# Mean nearest-neighbour distance and shear modulus computed for crystals of space group C2/m

Calculations with PET-OMat-S in UPET yielded the mean nearest-neighbour distance and shear modulus of 10 crystals of space group C2/m, which are listed below.

```
crystal    mean nearest-neighbour distance (Å)  shear modulus (GPa)
V3Cr2N5                                  2.031                  113
HfTa3O8                                  2.038                   94
Sc2AlGaN4                                2.138                  113
TiNb4CN4                                 2.148                  129
Sc5In2N7                                 2.242                  117
Fe4Ni                                    2.459                   70
Al3Co2Cu                                 2.483                   61
Zn2Cu5                                   2.561                   39
NbAs2                                    2.646                   70
Mg6Sb2AsP                                2.666                   23
```

The shear modulus ranges from 23 GPa for Mg6Sb2AsP to 129 GPa for TiNb4CN4. The data indicate an inverse tendency: where the mean nearest-neighbour distance is larger, the shear modulus is mostly lower. Not all crystals follow this pattern. The mean nearest-neighbour distance is larger for Sc5In2N7 (2.242 Å) than for HfTa3O8 (2.038 Å), whereas the shear modulus of Sc5In2N7 (117 GPa) is higher than that of HfTa3O8 (94 GPa). For the 4 crystals that contain nitrogen, the mean shear modulus amounts to 118 GPa. The remaining crystals average 60 GPa. Comparable values of the mean nearest-neighbour distance (2.646 Å for NbAs2, 2.666 Å for Mg6Sb2AsP) are accompanied by distinctly different values of the shear modulus (70 GPa and 23 GPa).